**The outward shift of the neighbours and maximum shift of a host atom of point defects in crystals that contain gallium**

The following table gathers 10 point defects in crystals that contain gallium. For each of them, the outward shift of the neighbours and maximum shift of a host atom were obtained by calculation with PBE in VASP 6.6.1.

| crystal | crystal structure | defect | mean outward shift of neighbours (Å) | max. shift of a host atom (Å) |
|---|---|---|---|---|
| AlGaIn2Sb4 | R3m | Sb vacancy (next to 1 Ga and 3 In), cell of 31 atoms | -0.140 | 0.45 |
| AlGaInP3 | Cm | P vacancy (next to 1 Al, 1 Ga and 2 In), cell of 35 atoms | -0.166 | 0.44 |
| K2NaGaP2 | Ibam | Na vacancy, cell of 23 atoms | -0.079 | 0.28 |
| ScAl2GaO6 | R3 | Al-on-Sc antisite, cell of 40 atoms | -0.208 | 0.21 |
| Ga4InSbP4 | R3m | In-on-P antisite (site 2 of 4), cell of 30 atoms | 0.160 | 0.17 |
| GaSb | wurtzite | Ga-on-Sb antisite, cell of 36 atoms | -0.163 | 0.17 |
| Nb3Ga | Pm-3n | Ga vacancy, cell of 31 atoms | -0.019 | 0.15 |
| GaAs | zinc blende | As-on-Ga antisite, cell of 32 atoms | 0.125 | 0.12 |
| Ga4Sb3As | P3m1 | As-on-Ga antisite (site 4 of 4), cell of 32 atoms | 0.086 | 0.12 |
| Ga4AsP3 | R-3m | Ga-on-P antisite, cell of 32 atoms | 0.102 | 0.11 |

The outward shift of the neighbours spans a range from -0.208 Å for the Al-on-Sc antisite in ScAl2GaO6 up to 0.160 Å for the In-on-P antisite in Ga4InSbP4. The maximum shift of a host atom tends to run against the outward shift of the neighbours. Crystals whose outward shift of the neighbours is larger mostly show a smaller maximum shift of a host atom, though not in every case. The Sb vacancy in AlGaIn2Sb4 is an exception: its outward shift of the neighbours is larger than that of the Al-on-Sc antisite in ScAl2GaO6 (-0.140 Å against -0.208 Å), yet its maximum shift of a host atom is larger, 0.45 Å against 0.21 Å. Averaged over the 3 crystals that contain aluminium, the outward shift of the neighbours comes to -0.171 Å, compared with 0.030 Å for the rest. The P vacancy in AlGaInP3 and the Ga-on-Sb antisite in GaSb have nearly the same outward shift of the neighbours, -0.166 Å and -0.163 Å, but clearly different maximum shift of a host atom: 0.44 Å for the P vacancy in AlGaInP3 and 0.17 Å for the Ga-on-Sb antisite in GaSb.